We calculate the density of states near the Fermi level, change in volume per atom and distance to the site's neighbours of 9 point defects in crystals that contain selenium with PBE+D3(BJ) in VASP 6.6.1, and the following table reports the results.

| crystal | crystal structure | defect | DOS within 0.4 eV of the Fermi level (states/eV per atom) | change in volume (%) | mean distance to neighbours (Å) |
|---|---|---|---|---|---|
| Sc3Se3N | P-62m | 16.7% C | 0.14 | -0.16 | 2.0250 |
| PtSnSe4 | P-3m1 | 6.25% P | 0.25 | -2.16 | 2.4011 |
| Sn2TeSe2S | P3m1 | Sb-doped, −1% biaxial strain in the (0001) plane, cell of 24 atoms | 0.30 | -0.14 | 3.0192 |
| HfPtTeSe3 | P3m1 | 16.7% P, −1% biaxial strain in the (0001) plane | 0.31 | -1.35 | 2.3986 |
| Pt3Te2Se4 | P3m1 | Hf-doped, cell of 36 atoms | 0.31 | 2.34 | 2.7649 |
| TaSnSe4 | P-3m1 | 6.25% As | 0.31 | -0.56 | 2.5884 |
| Sn2Te2SeS | P3m1 | I-doped, cell of 24 atoms | 0.35 | 1.30 | 3.1017 |
| TaWSe4 | P-6m2 | Mo-doped, cell of 24 atoms | 0.37 | -0.04 | 2.5474 |
| Nb3VTe4Se4 | P3m1 | 8.33% I | 0.68 | 0.44 | 2.7873 |

For the distance to the site's neighbours, I-doped Sn2Te2SeS marks the upper end of the table at 3.1017 Å, and Sc3Se3N with 16.7% C marks the lower end at 2.0250 Å. The distance to the site's neighbours and the change in volume per atom largely move together: where the distance to the site's neighbours is larger, the change in volume per atom is usually larger too.

Compare PtSnSe4 with 6.25% P with Sc3Se3N with 16.7% C. The distance to the site's neighbours of PtSnSe4 with 6.25% P is larger (2.4011 Å against 2.0250 Å), while its change in volume per atom is smaller (-2.16 % against -0.16 %). Averaged over the 5 crystals that contain tellurium, the distance to the site's neighbours is 2.8143 Å. For the rest of the table it is 2.3905 Å. For Hf-doped Pt3Te2Se4 the distance to the site's neighbours is 2.7649 Å, for Nb3VTe4Se4 with 8.33% I it is 2.7873 Å, almost the same. The change in volume per atom, in contrast, differs clearly: 2.34 % and 0.44 %.